# Crystals that contain thallium, calculated volume per atom and formation energy

Calculated volume per atom and formation energy of 9 crystals that contain thallium (PET-OMat-S, UPET 0.3.1).

| crystal | volume per atom (Å³) | formation energy (eV/atom) |
|---|---|---|
| TlAuPd2 (P4_2/mmc) | 17.9 | -0.1469 |
| TlPd3 (I4/mmm) | 17.0 | -0.2086 |
| Tl2Pt10AsP (Pmmm) | 16.8 | -0.1880 |
| ErTlSe2 (R-3m) | 29.1 | -1.3827 |
| ZnTl2I4 (P2_1) | 43.3 | -0.7774 |
| InTlS2 (P6_3/mmc) | 24.8 | -0.5338 |
| YTlGe (Cmcm) | 24.5 | -0.4035 |
| Tl2SeS (Ima2) | 29.1 | -0.2509 |
| Cs2TlAuI6 (P4/mmm) | 45.7 | -0.8873 |

As the volume per atom rises, the formation energy mostly falls. The trend does not hold for ZnTl2I4 and ErTlSe2. ZnTl2I4 has the larger volume per atom, 43.3 Å³ against 29.1 Å³, but its formation energy is higher, -0.7774 eV/atom against -1.3827 eV/atom. At 45.7 Å³, the volume per atom of Cs2TlAuI6 is the largest volume per atom in the table. At 16.8 Å³, that of Tl2Pt10AsP is the smallest volume per atom.